Calculated mean nearest-neighbour distance and maximum zone-centre phonon frequency without LO shift for crystals that contain gallium

We look at 14 crystals that contain gallium in this table. The mean nearest-neighbour distance and maximum zone-centre phonon frequency without LO shift were calculated with PBE, using VASP 6.6.1.

```
crystal      structure  mean nearest-neighbour distance (Å)  max. phonon at Γ, no LO shift (cm⁻¹)
ScGa2Au        Heusler                                 2.86                                 196.9
Ga2Ag           P4/mmm                                 2.63                                 210.2
ZrGa3           I4/mmm                                 2.77                                 238.7
GaIn3Sb3P         Pmm2                                 2.72                                 268.8
AlGa2In3Sb6       P31m                                 2.74                                 279.5
GaAlSb2         Pmc2_1                                 2.69                                 308.5
AlGa4Sb5           R3m                                 2.69                                 310.0
Ga2S3             R-3c                                 2.41                                 345.9
Ga6AsP5             C2                                 2.39                                 366.9
LiGaSe2            R3m                                 2.41                                 400.0
YGa2N3            Immm                                 2.15                                 574.1
GaN           P6_3/mmc                                 1.92                                 636.4
GaAl3N4           Pmm2                                 1.91                                 730.6
Al2GaBN4          P3m1                                 1.78                                1078.8
```

Of all crystals here, Al2GaBN4 has the highest maximum zone-centre phonon frequency without LO shift: 1078.8 cm⁻¹. ScGa2Au has the lowest maximum zone-centre phonon frequency without LO shift: 196.9 cm⁻¹. In most cases a larger mean nearest-neighbour distance goes with a lower maximum zone-centre phonon frequency without LO shift. The tendency does not always hold. For AlGa2In3Sb6 the mean nearest-neighbour distance is 2.74 Å, for Ga2Ag it is 2.63 Å. The maximum zone-centre phonon frequency without LO shift of AlGa2In3Sb6 is 279.5 cm⁻¹, which is higher than the 210.2 cm⁻¹ of Ga2Ag. The 4 crystals that contain nitrogen have a mean maximum zone-centre phonon frequency without LO shift of 755.0 cm⁻¹. For the others the mean is 292.5 cm⁻¹.